For 14 crystals that contain cadmium I ran PBE+D3 calculations in CP2K. The table gives the resulting volume per atom and density. The mean atomic mass is not computed. I derived it from the formula.

```
crystal	structure	volume per atom (Å³)	mean atomic mass (u)	density (g/cm³)
SrCdSi3	I4mm	21.0	57	4.498
ZnCdTe2	P3m1	32.0	108	5.620
CdAs2	I4_122	25.4	87	5.705
CdPbS2	R-3m	23.4	96	6.817
CaCd2S3	Cmmm	24.4	60	4.090
MgCd5O6	Cm	16.1	57	5.853
K4CdAs2	R-3m	38.8	60	2.557
ZnCdC2O6	R-3	10.7	30	4.603
Li4ZnCd3As4	P-43m	19.6	61	5.146
Zn2Cd2SeS3	Amm2	23.2	66	4.745
Cd2HgS3	P3m1	25.5	87	5.653
Cd3Te2Se	Imm2	32.9	112	5.647
Cd2SeS	R-3m	21.7	84	6.431
HgCdTe2	P3m1	35.3	142	6.675
```

The volume per atom is largest for K4CdAs2, with 38.8 Å³, and smallest for ZnCdC2O6, with 10.7 Å³. The volume per atom and the mean atomic mass tend to rise together in this table.

K4CdAs2 and CdPbS2 go against this. K4CdAs2 has the larger volume per atom (38.8 Å³ against 23.4 Å³), yet its mean atomic mass is lower: 60 u against 96 u. Averaged over the 3 crystals that contain tellurium, the volume per atom is 33.4 Å³. For the others it is 22.7 Å³.